# Point defects in crystals that contain zinc, with calculated defect formation energy and gap between filled and empty levels

For 9 point defects in crystals that contain zinc, the defect formation energy and gap between filled and empty levels given here were computed at the r2SCAN level using GPAW 26.7.0.

```
crystal,crystal structure,defect,defect formation energy (eV),gap between filled and empty levels (eV)
ZnHgTeSe,P3m1,"Hg interstitial, cell of 37 atoms",1.699,0.000
Zn2CdTe3,P3m1,"Zn-on-Cd antisite, cell of 24 atoms",-0.071,1.381
ScZnInO4,R3m,"In vacancy, cell of 27 atoms",9.288,0.000
ZnCdO2,P3m1,"Cd-on-Zn antisite (site 2 of 2), cell of 32 atoms",0.798,0.192
MgZn2O3,R3,"O vacancy (site 4 of 4), cell of 23 atoms",4.251,2.041
Zn3SeS2,P3m1,"Se vacancy (site 2 of 2), cell of 35 atoms",3.728,2.010
MgZn5Te3S3,P3m1,"Zn-on-Te antisite (site 3 of 3), cell of 36 atoms",3.693,0.000
CaZn2P2,P-3m1,"Zn vacancy, cell of 29 atoms",2.462,0.000
MgZnO2,R-3m,"O vacancy, cell of 27 atoms",5.620,3.007
```

For the Se vacancy in Zn3SeS2 the defect formation energy is 3.728 eV and the gap between filled and empty levels 2.010 eV. For the Zn-on-Te antisite in MgZn5Te3S3 the values are 3.693 eV and 0.000 eV, so only the gap between filled and empty levels differs appreciably. In this set of crystals, the gap between filled and empty levels shows no clear dependence on the defect formation energy. All defects considered here are neutral. Their energies are given for atoms exchanged with the pure elements.